For 12 crystals that contain tungsten, the table lists maximum zone-centre phonon frequency without LO shift and transverse speed of sound as calculated at the SevenNet-0 level in SevenNet.

```
crystal    structure  max. phonon at Γ, no LO shift (cm⁻¹)  transverse speed of sound (km/s)
Ti3Al8W         Amm2                                 284.5                             1.745
WMo2N3         P-3m1                                 709.6                             3.389
Ta3AgW4           Pm                                 198.1                             1.510
TaW2Mo          P2/m                                 183.9                             1.655
Sr2WTeO8         I-4                                 851.8                             2.137
Ta2WSi6         C222                                 375.6                             2.650
WMo        CsCl type                                 103.4                             1.066
TiNb2Co8W       P3m1                                 341.4                             2.242
Rh2W            Cmcm                                 202.2                             1.973
WPb2TeO8         I-4                                 848.5                             1.568
TaW6            Fmmm                                 159.4                             1.316
ZrTaW2          P2/m                                 201.6                             1.080
```

The transverse speed of sound ranges from 1.066 km/s for WMo to 3.389 km/s for WMo2N3. As a rule, a higher maximum zone-centre phonon frequency without LO shift goes with a higher transverse speed of sound in this table, with some exceptions. WPb2TeO8 goes against this. Its maximum zone-centre phonon frequency without LO shift is higher than that of TiNb2Co8W (848.5 cm⁻¹ against 341.4 cm⁻¹), yet its transverse speed of sound is lower (1.568 km/s against 2.242 km/s). Another case I noted: the maximum zone-centre phonon frequency without LO shift of Sr2WTeO8 is higher than that of WMo2N3 (851.8 cm⁻¹ and 709.6 cm⁻¹), while its transverse speed of sound, at 2.137 km/s, is lower than the 3.389 km/s I obtained for WMo2N3.